### Calculated distance to the site's neighbours and change in volume per atom of point defects in crystals that contain sodium

The following table reports calculated distance to the site's neighbours and change in volume per atom for 7 point defects in crystals that contain sodium. The calculations were made with SevenNet-l3i5, and SevenNet 0.13.0 was used throughout.

```
crystal    crystal structure                      defect  mean distance to neighbours (Å)  change in volume (%)
NaBi2            cubic Laves  Pb-doped, cell of 24 atoms                            3.284                  −0.1
NaFe4Sb12               Im-3                    12.5% Ni                            2.601                  −0.1
Na3CuO2                 R-3c  Zn-doped, cell of 24 atoms                            1.801                   1.2
NaZnAs                P4/nmm  Ga-doped, cell of 24 atoms                            2.601                   1.3
NaNO3                   R-3c   P-doped, cell of 30 atoms                            1.493                   2.0
NaF                rock salt  Cl-doped, cell of 32 atoms                            2.579                   5.6
RbNa2BO3                Pmmn                     16.7% H                            1.279                  33.5
```

Crystals with a larger distance to the site's neighbours tend, on the whole, to have a smaller change in volume per atom. An exception is found in Ga-doped NaZnAs and Zn-doped Na3CuO2. The distance to the site's neighbours of Ga-doped NaZnAs is larger (2.601 Å against 1.801 Å), but its change in volume per atom, at 1.3 %, is larger than that of Zn-doped Na3CuO2, at 1.2 %. A mean change in volume per atom of 12.2 % is found for the 3 crystals that contain oxygen, and one of 1.7 % for all other crystals in the table.